Table of densities of states near the Fermi level for crystals that contain gallium

I calculated the densities of states near the Fermi level of 9 crystals that contain gallium with PBEsol, using Elk 10.4.9, and the table lists the results. The structures used here had been relaxed beforehand with PBE, not with the method of the calculations themselves. Mean atomic masses are taken from the formula of each crystal. They are not calculated results.

| crystal | structure | DOS within 0.2 eV of the Fermi level (states/eV per atom) | mean atomic mass (u) |
|---|---|---|---|
| GaPt3 | Cu3Au type | 0.668 | 163.7 |
| Ga2Pt | antifluorite | 0.418 | 111.5 |
| LiGa2Pt | Heusler | 0.235 | 85.4 |
| NbGa3 | I4/mmm | 0.169 | 75.5 |
| GaCu | P4/mmm | 0.334 | 66.6 |
| LiGa2Ag | Heusler | 0.309 | 63.6 |
| LiGa2Pd | Heusler | 0.264 | 63.2 |
| LiGa2Ni | Heusler | 0.275 | 51.3 |
| GaP | rock salt | 0.548 | 50.3 |

The mean atomic mass does not follow the density of states near the Fermi level in any clear way here. Of the crystals listed, GaPt3 has the highest density of states near the Fermi level, 0.668 states/eV per atom, and NbGa3 the lowest, 0.169 states/eV per atom. In the series LiGa2Ni 0.275 states/eV per atom, LiGa2Pd 0.264 states/eV per atom, LiGa2Pt 0.235 states/eV per atom a single element is replaced by the next one down its group each time, and each replacement lowers the density of states near the Fermi level.